**Crystals of space group P-6: density of states near the Fermi level, lattice parameter c and Drude plasma energy**

This table gives the density of states near the Fermi level, lattice parameter c and Drude plasma energy of 6 crystals of space group P-6. The figures were calculated, using r2SCAN within the unnamed code.

| crystal | DOS within 0.2 eV of the Fermi level (states/eV per atom) | c (Å) | Drude plasma energy (eV) |
|---|---|---|---|
| ZrTaVN3 | 0.355 | 2.863 | 3.19 |
| TiTaVN3 | 0.241 | 2.819 | 3.18 |
| Ta2WN3 | 0.360 | 2.899 | 4.25 |
| HfTaVN3 | 0.316 | 2.865 | 3.18 |
| Ta2MoN3 | 0.411 | 2.898 | 4.07 |
| TaNbVN3 | 0.228 | 2.825 | 2.70 |

The density of states near the Fermi level and the Drude plasma energy tend to rise together: a higher density of states near the Fermi level mostly goes with a higher Drude plasma energy. Compare Ta2MoN3 with Ta2WN3. The density of states near the Fermi level is 0.411 states/eV per atom for Ta2MoN3 and 0.360 states/eV per atom for Ta2WN3, so Ta2MoN3 has the higher density of states near the Fermi level, but its Drude plasma energy is lower: 4.07 eV against 4.25 eV. Down the group the Drude plasma energy does not move monotonically: TiTaVN3 3.18 eV, ZrTaVN3 3.19 eV, HfTaVN3 3.18 eV. Although ZrTaVN3 and Ta2WN3 are almost matched in density of states near the Fermi level (0.355 states/eV per atom versus 0.360 states/eV per atom), they are well apart in Drude plasma energy (3.19 eV versus 4.25 eV).

A word of caution: calculations like these cannot establish that every crystal listed can be made, and some exist only on paper.